For 8 crystals that contain scandium, we calculated the band gaps with LDA in VASP, and the results are collected below. The geometries used here come from an earlier relaxation with r2SCAN. The mean atomic mass depends only on the formula, so it is not an outcome of the calculations.

```
crystal	band gap (eV)	mean atomic mass (u)
Sc2GeSnO7 (Cm)	3.5	35.7
LaYSc2O6 (P4/mmm)	2.5	41.4
ScAlN2 (P4/mmm)	0.5	25.0
Sc4GaN5 (R-3m)	0.2	32.0
SrScSi4 (I-4m2)	0.0	40.8
Y3Sc2InSb6 (P3m1)	0.0	100.2
YSc4N5 (C2/m)	0.0	33.9
YSc5N6 (Pmmm)	0.0	33.1
```

Of the crystals in the table, 4 contain nitrogen. Their mean band gap is 0.2 eV, while that of the others is 1.5 eV. There is no clear trend linking the band gap to the mean atomic mass in this set.